Calculated density of states near the Fermi level and mean nearest-neighbour distance for films with (11-20) faces that contain nitrogen

We now look at 11 films with (11-20) faces that contain nitrogen. Their density of states near the Fermi level and mean nearest-neighbour distance, as given below, come from PBE calculations carried out in CP2K.

```
crystal            crystal structure                    film  DOS within 0.2 eV of the Fermi level (states/eV per atom)  mean nearest-neighbour distance (Å)
NbN(11-20)                   WC type                   7.4 Å                                                       0.56                                 2.16
Ta2MoN3(11-20)                     –  9 Å, Mo at the surface                                                       0.54                                 2.15
TaN(11-20)                   WC type                  10.2 Å                                                       0.43                                 2.16
TiMoN2(11-20)                  P-6m2                   7.2 Å                                                       0.78                                 2.04
WN(11-20)                    WC type                   7.2 Å                                                       0.64                                 2.13
Ta10C3S5N2(11-20)                  –   8 Å, N at the surface                                                       0.51                                 2.22
Ta2WN3(11-20)                      –   9 Å, W at the surface                                                       0.48                                 2.14
ScNb2N3(11-20)                     –  9 Å, Sc at the surface                                                       0.41                                 2.16
ZrNb2N3(11-20)                     –  9 Å, Zr at the surface                                                       0.53                                 2.18
Ba4Ca6N5(11-20)                    –  9 Å, Ba at the surface                                                       0.34                                 2.39
Sr4Ca6N5(11-20)                    –  9 Å, Sr at the surface                                                       0.37                                 2.35
```

Crystals with a larger mean nearest-neighbour distance mostly have a lower density of states near the Fermi level, although this is a tendency rather than a strict rule. Not every pair follows this. Although NbN(11-20) has a larger mean nearest-neighbour distance than Ta2WN3(11-20) (2.16 Å against 2.14 Å), its density of states near the Fermi level is higher (0.56 states/eV per atom against 0.48 states/eV per atom). The highest density of states near the Fermi level in the table belongs to TiMoN2(11-20) (0.78 states/eV per atom). The lowest density of states near the Fermi level belongs to Ba4Ca6N5(11-20) (0.34 states/eV per atom).